### Calculated c-axis product of resistivity and mean free path and mean nearest-neighbour distance of crystals that contain niobium

The table gives calculated values for 14 crystals that contain niobium. It shows the c-axis product of resistivity and mean free path and mean nearest-neighbour distance. We used r2SCAN in the unnamed code for all of them.

```
crystal    structure  c-axis product of resistivity and mean free path (×10⁻¹⁶ Ω m²)  mean nearest-neighbour distance (Å)
NbMo2      CdI2 type                                                             7.0                                2.754
ZrTaNbRu3       P4mm                                                             7.7                                2.719
NbMoSi          P3m1                                                             9.1                                2.500
HfTaNb2C2       P3m1                                                            13.7                                2.210
NbAlC         P4/nmm                                                            13.7                                2.055
Nb2B       CdI2 type                                                            14.5                                2.259
NbMoCN          P3m1                                                            22.4                                2.191
ScNbC2          R-3m                                                            29.8                                2.253
NbRu3Si2      P4/mmm                                                            32.2                                2.537
NbAs         WC type                                                            37.1                                2.628
NbWGe4        P4/mmm                                                            44.0                                2.719
Nb3AlCu2      P4/mmm                                                            50.1                                2.755
NbGeSb        P4/nmm                                                            58.3                                2.758
TiNbVN3         I4mm                                                            84.7                                2.064
```

There is no clear trend between mean nearest-neighbour distance and c-axis product of resistivity and mean free path in this set of crystals.